The table lists the mean nearest-neighbour distance, minimum optical phonon frequency, transverse speed of sound and density of 17 crystals of three elements, calculated with Stillinger-Weber in LAMMPS 22 Jul 2025.

```
crystal	structure	mean nearest-neighbour distance (Å)	min. optical phonon at Γ (cm⁻¹)	transverse speed of sound (km/s)	density (g/cm³)
Zn3Cd4S7	Imm2	2.416	58.4	2.809	4.57
Cd4HgS5	I-4m2	2.528	58.1	2.640	5.41
Zn2CdTe3	Cmc2_1	2.672	57.0	1.874	5.75
Zn2HgS3	I-4m2	2.382	67.7	1.986	5.51
Hg4Te3S	Pmm2	2.668	40.2	1.365	8.09
ZnCd3Se4	Cm	2.539	74.8	2.364	5.65
Hg5Te3Se2	I-4m2	2.708	30.7	1.389	8.16
Zn4TeSe3	P3m1	2.477	48.7	2.442	5.35
Zn6Te5Se	P3m1	2.590	30.0	2.041	5.61
Hg5Te4Se	I-4m2	2.753	29.9	1.361	8.13
HgCdSe2	Cm	2.624	53.2	1.871	7.00
Cd6Te5S	P-4m2	2.746	35.8	1.953	5.75
Hg7SeS6	Imm2	2.543	32.7	1.732	7.78
Zn5Te2Se3	Imm2	2.495	62.6	2.422	5.43
Zn4HgTe5	R3m	2.652	27.2	1.735	6.22
Zn4HgS5	I-4m2	2.366	45.4	2.040	4.97
Zn3Hg2Se5	Imm2	2.494	43.3	1.873	6.65
```

In most cases, the minimum optical phonon frequency is higher where the transverse speed of sound is higher. The tendency does not hold for Zn6Te5Se relative to HgCdSe2: with 2.041 km/s against 1.871 km/s, Zn6Te5Se has the higher transverse speed of sound, but its minimum optical phonon frequency of 30.0 cm⁻¹ is lower than that of HgCdSe2, 53.2 cm⁻¹. The minimum optical phonon frequency of ZnCd3Se4, 74.8 cm⁻¹, is the highest minimum optical phonon frequency in the set. At the other end lies Zn4HgTe5, with 27.2 cm⁻¹. The 6 crystals that contain cadmium have a mean minimum optical phonon frequency of 56.2 cm⁻¹, the others one of 41.7 cm⁻¹. Zn2HgS3 and Cd6Te5S have nearly the same transverse speed of sound (1.986 km/s and 1.953 km/s), but their minimum optical phonon frequency differs clearly: 67.7 cm⁻¹ against 35.8 cm⁻¹.